### Band gaps of crystals of space group I4/m

We calculated the band gaps of 6 crystals of space group I4/m with PBEsol in FLEUR. The results are collected in the table below. The crystal structures were relaxed beforehand with a different method, HSE06. Only the mean atomic mass does not come from the calculations. It is computed from the formula.

| crystal | mean atomic mass (u) | band gap (eV) |
|---|---|---|
| Sr2TiSnO6 | 43.78 | 3.16 |
| Ba4MgO5 | 65.36 | 2.23 |
| Ba4CaO5 | 66.94 | 2.11 |
| Ba4PbO5 | 83.65 | 2.09 |
| Ba4SrO5 | 71.69 | 2.06 |
| Ba4CdO5 | 74.17 | 2.05 |

The band gap and the mean atomic mass tend to move in opposite directions: a larger band gap usually goes with a lower mean atomic mass. Compare Ba4PbO5 and Ba4SrO5. Ba4PbO5 has the larger band gap, 2.09 eV against 2.06 eV. Its mean atomic mass, however, is higher: 83.65 u against 71.69 u. The series Ba4MgO5 2.23 eV, Ba4CaO5 2.11 eV, Ba4SrO5 2.06 eV differs in one element only, which moves down a group of the periodic table. Along the series the band gap decreases at every step. Although Ba4CaO5 and Ba4PbO5 are almost equal in band gap (2.11 eV, 2.09 eV), they differ clearly in mean atomic mass (66.94 u, 83.65 u).